# Point defects in crystals that contain tungsten: distance to the site's neighbours and change in volume per atom

The table lists distance to the site's neighbours and change in volume per atom for 11 point defects in crystals that contain tungsten. All values were calculated with PBEsol in VASP 6.6.1.

```
crystal   crystal structure                                              defect  mean distance to neighbours (Å)  change in volume (%)
HfW2            cubic Laves                           V-doped, cell of 24 atoms                            3.126                  -1.1
Ba2CaWO6               I4/m                           K-doped, cell of 30 atoms                            3.007                   0.3
Ti2W5                  Fmmm                                              25% Zr                            2.795                   2.0
W                       bcc                                            12.5% Nb                            2.743                   1.1
WMoSi3Ge               P4mm  8.33% In, +0.75% biaxial strain in the (001) plane                            2.708                   1.5
WSi2                 I4/mmm                                            5.56% Ga                            2.639                   0.6
WP                  WC type                                               25% S                            2.448                  -0.1
ZrWC2                 P-6m2                                            11.1% Hf                            2.345                  -0.2
NbW2CN2               P-6m2                          Cl-doped, cell of 24 atoms                            2.328                   3.5
Sr2NiWO6               I4/m                          Fe-doped, cell of 40 atoms                            1.955                  -1.3
WPbO4                 P2_13                          Te-doped, cell of 24 atoms                            1.840                   0.6
```

Cl-doped NbW2CN2 has the largest change in volume per atom in the table, 3.5 %. The smallest change in volume per atom belongs to Fe-doped Sr2NiWO6, with -1.3 %. No clear link between the change in volume per atom and the distance to the site's neighbours appears here.